The following table collects calculated values of the maximum atomic spin moment and maximum gap near the Fermi level for 9 point defects in crystals that contain silicon. Each value was obtained with PBE+D3(BJ), as implemented in SIESTA. The geometries used here come from an earlier relaxation with PBE.

```
crystal	crystal structure	defect	max. spin moment of an atom (μB)	max. gap near the Fermi level (eV)
Mg2SiGeO6	R3	In-doped, cell of 40 atoms	0.1	3.584
Si5GeN8	Pm	Si vacancy (site 2 of 5), cell of 27 atoms	0.8	3.322
SiO2	C2	Al-doped, cell of 24 atoms	0.2	5.914
Si3N4	P6_3/m	C-doped, cell of 28 atoms	0.7	2.842
SnSiO4	P-42_1m	Sn vacancy, cell of 23 atoms	0.5	1.466
Si2Ge3SnN8	Pm	Ge vacancy (site 3 of 3), cell of 27 atoms	0.8	1.080
Si4GeSnN8	Pm	Si vacancy (site 1 of 4), cell of 27 atoms	0.9	1.397
Si2GeN4	P2_1/m	Si vacancy (site 2 of 2), cell of 27 atoms	0.8	2.618
Ca2SiCO6	R32	25% Na	0.2	3.690
```

The maximum gap near the Fermi level ranges from 1.080 eV for the Ge vacancy in Si2Ge3SnN8 to 5.914 eV for Al-doped SiO2. Where the maximum gap near the Fermi level is larger, the maximum atomic spin moment is mostly smaller. The tendency does not hold for the Si vacancy in Si5GeN8 and the Sn vacancy in SnSiO4. Of the two, the Si vacancy in Si5GeN8 has the larger maximum gap near the Fermi level, at 3.322 eV compared with 1.466 eV. Its maximum atomic spin moment, however, is larger: 0.8 μB compared with 0.5 μB. A mean maximum gap near the Fermi level of 1.314 eV is found for the 3 crystals that contain tin. The rest of the table gives a mean of 3.662 eV.